This table covers 9 crystals of space group Pmmm and gives maximum atomic spin moment and degree of spin polarisation near the Fermi level for each. The values come from PBE calculations run in SIESTA. PBEsol was used for the relaxation that preceded these calculations.

| crystal | max. spin moment of an atom (μB) | degree of spin polarisation (%) |
|---|---|---|
| MnCu3 | 3.43 | 48.81 |
| MnCoNi5Ir | 3.18 | 26.67 |
| Fe3Ni3Pt2 | 2.94 | 46.03 |
| MnCoNi5Cu | 2.87 | 25.54 |
| Mn3In2Co3N2 | 1.90 | 15.63 |
| AlCoCu | 1.70 | 63.56 |
| Mn3Ga2Co3N2 | 1.37 | 3.77 |
| Mn3Al2Co3N2 | 1.03 | 2.81 |
| CoNiRu2 | 1.02 | 8.07 |

Where the maximum atomic spin moment is larger, the degree of spin polarisation near the Fermi level is mostly higher too. MnCoNi5Ir and AlCoCu go against this. MnCoNi5Ir has the larger maximum atomic spin moment (3.18 μB against 1.70 μB) but the lower degree of spin polarisation near the Fermi level (26.67 % against 63.56 %). At the top for degree of spin polarisation near the Fermi level stands AlCoCu, with 63.56 %. At the bottom stands Mn3Al2Co3N2, with 2.81 %.